## Calculated elastic constant C11, bulk modulus, density and Poisson's ratio of crystals that contain tellurium

Below are 6 crystals that contain tellurium. Their elastic constant C11, bulk modulus, density and Poisson's ratio come from calculations with LDA in VASP. Densities from LDA are usually slightly too high. This is because its volumes are slightly smaller than measured.

```
crystal,C11 (GPa),bulk modulus (GPa),density (g/cm³),Poisson's ratio
LiAlTe2 (R-3m),104,42,5.2,0.21
BaLiTeF (P4/nmm),86,43,5.3,0.26
CdTe (wurtzite),67,46,6.0,0.36
AgInTe2 (I-42d),62,50,6.2,0.36
ZnTe (wurtzite),92,55,5.9,0.30
HgTe (rock salt),115,67,10.3,0.34
```

There is a trend in the table. Crystals with a higher density tend to have a higher Poisson's ratio. The trend does not hold for HgTe and CdTe. HgTe has a density of 10.3 g/cm³ and CdTe one of 6.0 g/cm³. Still, the Poisson's ratio of HgTe is lower: 0.34 against 0.36.